# Calculated values: volume per atom and maximum atomic spin moment of crystals of three elements

Here are volume per atom and maximum atomic spin moment of 16 crystals of three elements. Every number comes from a PBE+U calculation in VASP.

| crystal | volume per atom (Å³) | max. spin moment of an atom (μB) |
|---|---|---|
| K4V2O7 (C2/m) | 18.53 | 0.0 |
| V3AuO8 (P2_1/m) | 13.05 | 0.0 |
| Na14Ni2O9 (P-3) | 14.35 | 1.8 |
| InNiF4 (Pbcn) | 14.39 | 1.8 |
| K2Cr6O13 (C2/m) | 12.56 | 2.5 |
| InCo6O8 (I4/mmm) | 13.76 | 2.6 |
| Rb3Co2F7 (Fmm2) | 16.37 | 2.8 |
| CaCr7O12 (Im-3) | 10.43 | 3.1 |
| Tl4CoF7 (I-4m2) | 24.85 | 3.2 |
| Fe2Te3O9 (P6_3/m) | 16.27 | 4.3 |
| Mn5CuO8 (I-4m2) | 11.45 | 4.5 |
| MnTlF5 (Pnma) | 16.30 | 4.6 |
| Eu2CoB10 (Pbam) | 10.37 | 6.6 |
| Eu12InCo6 (Im-3) | 30.64 | 6.8 |
| Gd2Ni21C6 (Fm-3m) | 10.23 | 6.9 |
| GdGaRh5 (R-3) | 16.67 | 6.9 |

I see no consistent connection between volume per atom and maximum atomic spin moment in these data. The volume per atom of Rb3Co2F7 (16.37 Å³) is close to that of GdGaRh5 (16.67 Å³). Their maximum atomic spin moment values, 2.8 μB and 6.9 μB, are not. For the 5 entries that contain cobalt, the average volume per atom comes to 19.20 Å³, and for the remainder to 14.02 Å³. Volume per atom ranges from 10.23 Å³ for Gd2Ni21C6 to 30.64 Å³ for Eu12InCo6.